For 9 crystals of space group P4/mmm, the table gives the bulk modulus and volume per atom as calculated with PW91 in SIESTA. PW91 typically overestimates volumes slightly, so the densities it gives are slightly too low.

| crystal | bulk modulus (GPa) | volume per atom (Å³) |
|---|---|---|
| LuAlIn2 | 60.80 | 22.505 |
| AuPt | 178.39 | 16.925 |
| LuGaIn2 | 58.93 | 22.714 |
| TaNbC2 | 316.35 | 11.291 |
| Al2NiRu | 184.44 | 12.934 |
| LaZnPt2 | 112.00 | 19.661 |
| AgAu | 110.06 | 17.977 |
| LuIn2Ge | 60.84 | 22.935 |
| LuIn2Si | 63.95 | 22.171 |

Of all crystals in the table, LuIn2Ge has the largest volume per atom (22.935 Å³) and TaNbC2 the smallest (11.291 Å³). Crystals with a larger volume per atom mostly have a lower bulk modulus. Compare LaZnPt2 with AgAu: LaZnPt2 has the larger volume per atom, 19.661 Å³ against 17.977 Å³, while its bulk modulus of 112.00 GPa is higher than the 110.06 GPa of AgAu. The 4 crystals that contain indium have a mean volume per atom of 22.581 Å³, the others one of 15.758 Å³.